The lattice parameter a, minimum direct gap and lattice parameter b in this table were calculated for 8 crystals of space group P-1 that contain nitrogen with r2SCAN+rVV10. The calculations were run in the unnamed code.

```
crystal          a (Å)  minimum direct gap (eV)  b (Å)
PbH22C16Br6N2F2   7.25                     1.29   8.08
SnH22C16Br6N2F2   7.24                     2.48   8.05
SiH22C16Br6N2F2   7.16                     2.78   8.00
H2C9S2I2N2        6.71                     1.57   8.14
TeH5C5N3          6.32                     1.38   6.60
H5C5SN3           5.85                     2.10   7.12
H5C5N3O           5.03                     2.63   5.66
H3C4S2NO          4.71                     1.32   5.45
```

PbH22C16Br6N2F2 shows the largest lattice parameter a in the table (7.25 Å), while the smallest belongs to H3C4S2NO (4.71 Å). Crystals with a larger lattice parameter a mostly also have a larger lattice parameter b. SnH22C16Br6N2F2 goes against this trend. Its lattice parameter a is larger than that of H2C9S2I2N2, 7.24 Å against 6.71 Å. Yet its lattice parameter b is smaller, 8.05 Å against 8.14 Å.